### Young's modulus, Poisson's ratio and mean nearest-neighbour distance of crystals of four elements

Listed below are 6 crystals of four elements together with their Young's modulus, Poisson's ratio and mean nearest-neighbour distance. The values come from PBE calculations performed in VASP.

```
crystal     structure  Young's modulus (GPa)  Poisson's ratio  mean nearest-neighbour distance (Å)
Cs2AgSbBr6      Fm-3m                   20.4           0.3395                                3.069
Ga2In2SbP3       Cmm2                   82.3           0.2603                                2.502
CoPdSiGe         P4mm                  116.3           0.3736                                2.398
HfTaNb2C4        Cmmm                  499.5           0.2148                                2.246
InBAsN           P3m1                  157.1           0.2599                                1.854
LuYV2O8           I-4                  154.5           0.3206                                1.839
```

The largest mean nearest-neighbour distance in the table belongs to Cs2AgSbBr6 (3.069 Å), and the smallest to LuYV2O8 (1.839 Å). Crystals with a higher Young's modulus tend to have a smaller mean nearest-neighbour distance, although the trend is not without exceptions. The trend does not hold for HfTaNb2C4 and LuYV2O8. Although the Young's modulus of HfTaNb2C4 is higher (499.5 GPa compared with 154.5 GPa), its mean nearest-neighbour distance of 2.246 Å is larger than the 1.839 Å of LuYV2O8.